This table holds the volume per atom and formation energy for 13 crystals that contain thallium. None of it is measured: the numbers were computed with PET-OMAD-S, using UPET. The mean atomic mass column is taken from the formula, not from any of the runs.

| crystal | structure | volume per atom (Å³) | mean atomic mass (u) | formation energy (eV/atom) |
|---|---|---|---|---|
| InTlN2 | Cm | 16.436 | 87 | 0.40 |
| In2Tl | P6/mmm | 26.840 | 145 | 0.02 |
| TlBi2 | P6/mmm | 30.401 | 207 | -0.04 |
| TlBiS2 | P-6m2 | 29.490 | 119 | -0.12 |
| TlCu4Se3 | P4/mmm | 18.550 | 87 | -0.16 |
| La2ScTl9 | P-3m1 | 26.456 | 180 | -0.27 |
| TlPI4 | Cmmm | 38.869 | 124 | -0.30 |
| InTlAg2I4 | I422 | 31.566 | 130 | -0.46 |
| Ga2Tl2TeSeS2 | Pma2 | 25.464 | 102 | -0.50 |
| LiTlSe2 | I-42d | 26.756 | 92 | -0.59 |
| AlInTl2Se4 | I-42m | 26.263 | 108 | -0.60 |
| AlTlSe2 | I4/mcm | 25.297 | 97 | -0.71 |
| TlBiBr4 | Cmmm | 38.898 | 122 | -0.85 |

Of all the entries, TlBiBr4 has the largest volume per atom, at 38.898 Å³, and InTlN2 has the smallest, at 16.436 Å³. Crystals with a higher mean atomic mass tend to have a larger volume per atom as well, though this is a tendency and not a strict rule. Take La2ScTl9 (mean atomic mass 180 u, volume per atom 26.456 Å³) and TlBiBr4 (mean atomic mass 122 u, volume per atom 38.898 Å³). The first has the higher mean atomic mass, but its volume per atom is smaller, which goes against the trend. Another case is In2Tl against TlPI4. With 145 u, In2Tl has a higher mean atomic mass than TlPI4 with 124 u, and still the volume per atom of In2Tl, 26.840 Å³, is smaller than that of TlPI4, 38.869 Å³. The 3 crystals that contain bismuth have a mean volume per atom of 32.930 Å³. The others average 26.250 Å³.